Please find below the ionisation energy, band gap and surface energy of 12 films with (010) faces, which I calculated with PBE in GPAW 26.7.0.

```json
[
  {"crystal": "Ge2BiSbTe5(010)", "crystal structure": "Cm", "film": "9.2 Å", "ionisation energy (eV)": 4.61, "band gap (eV)": 0.00, "surface energy (J/m²)": 0.2},
  {"crystal": "TaPO(010)", "crystal structure": "P2_1/c", "film": "5.7 Å", "ionisation energy (eV)": 4.83, "band gap (eV)": 0.16, "surface energy (J/m²)": 1.1},
  {"crystal": "AlGa2SbAs2(010)", "crystal structure": "Cm", "film": "6.3 Å", "ionisation energy (eV)": 4.97, "band gap (eV)": 0.24, "surface energy (J/m²)": 0.6},
  {"crystal": "AlGaIn2As4(010)", "crystal structure": "Cm", "film": "6.3 Å", "ionisation energy (eV)": 5.06, "band gap (eV)": 0.47, "surface energy (J/m²)": 0.6},
  {"crystal": "AlGaIn2Sb4(010)", "crystal structure": "Cm", "film": "9.1 Å", "ionisation energy (eV)": 4.66, "band gap (eV)": 0.80, "surface energy (J/m²)": 0.4},
  {"crystal": "Cd3TeSeS(010)", "crystal structure": "Imm2", "film": "6.6 Å", "ionisation energy (eV)": 5.36, "band gap (eV)": 1.23, "surface energy (J/m²)": 0.3},
  {"crystal": "GaInAs2(010)", "crystal structure": "Cm", "film": "4.2 Å", "ionisation energy (eV)": 5.17, "band gap (eV)": 1.50, "surface energy (J/m²)": 0.4},
  {"crystal": "Na2Te(010)", "crystal structure": "Pnma", "film": "7.2 Å", "ionisation energy (eV)": 4.55, "band gap (eV)": 1.62, "surface energy (J/m²)": 0.3},
  {"crystal": "Al2SbP(010)", "crystal structure": "Cm", "film": "4.1 Å", "ionisation energy (eV)": 5.47, "band gap (eV)": 1.75, "surface energy (J/m²)": 0.5},
  {"crystal": "ZrHf3O8(010)", "crystal structure": "Immm", "film": "10.3 Å", "ionisation energy (eV)": 7.04, "band gap (eV)": 2.42, "surface energy (J/m²)": 1.2},
  {"crystal": "Ba2TaBiO6(010)", "crystal structure": "C2/m", "film": "12.2 Å", "ionisation energy (eV)": 5.19, "band gap (eV)": 2.54, "surface energy (J/m²)": 0.6},
  {"crystal": "BaCa2F6(010)", "crystal structure": "Immm", "film": "5.8 Å", "ionisation energy (eV)": 7.04, "band gap (eV)": 5.05, "surface energy (J/m²)": 0.7}
]
```

The largest band gap belongs to BaCa2F6(010) (5.05 eV), and the smallest band gap to Ge2BiSbTe5(010) (0.00 eV). The band gap and the ionisation energy tend to rise together: crystals with a larger band gap mostly show a higher ionisation energy. An exception can be seen in Na2Te(010), whose band gap (1.62 eV) is larger than that of AlGa2SbAs2(010) (0.24 eV), while its ionisation energy (4.55 eV) is lower than that of AlGa2SbAs2(010) (4.97 eV).